# Calculated maximum zone-centre phonon frequency without LO shift and Debye temperature for crystals of space group Pmn2_1

For 12 crystals of space group Pmn2_1, the maximum zone-centre phonon frequency without LO shift and Debye temperature given below were obtained from PET-OMAD-S calculations performed in UPET 0.3.1.

| crystal | max. phonon at Γ, no LO shift (cm⁻¹) | elastic Debye temperature (K) |
|---|---|---|
| ZrPtGe2 | 238 | 181.4 |
| ZnHgSe2 | 215 | 191.0 |
| InPt2As | 237 | 209.0 |
| ZnCu2PbS4 | 316 | 249.0 |
| InPd2Ge | 234 | 255.5 |
| GeSn2C | 547 | 299.6 |
| AlGa2SbAs2 | 353 | 303.4 |
| RuTeSe | 251 | 327.3 |
| Pd2SiGe | 361 | 337.4 |
| PdPtSi2 | 396 | 344.2 |
| Al2AsP | 423 | 423.5 |
| ZrTiSi2 | 427 | 560.3 |

The lowest maximum zone-centre phonon frequency without LO shift in the table is that of ZnHgSe2 (215 cm⁻¹), and the highest maximum zone-centre phonon frequency without LO shift is that of GeSn2C (547 cm⁻¹). Crystals with a higher maximum zone-centre phonon frequency without LO shift tend to have a higher Debye temperature. The tendency does not hold for GeSn2C relative to Pd2SiGe: with 547 cm⁻¹ against 361 cm⁻¹, GeSn2C has the higher maximum zone-centre phonon frequency without LO shift, but its Debye temperature of 299.6 K is lower than that of Pd2SiGe, 337.4 K.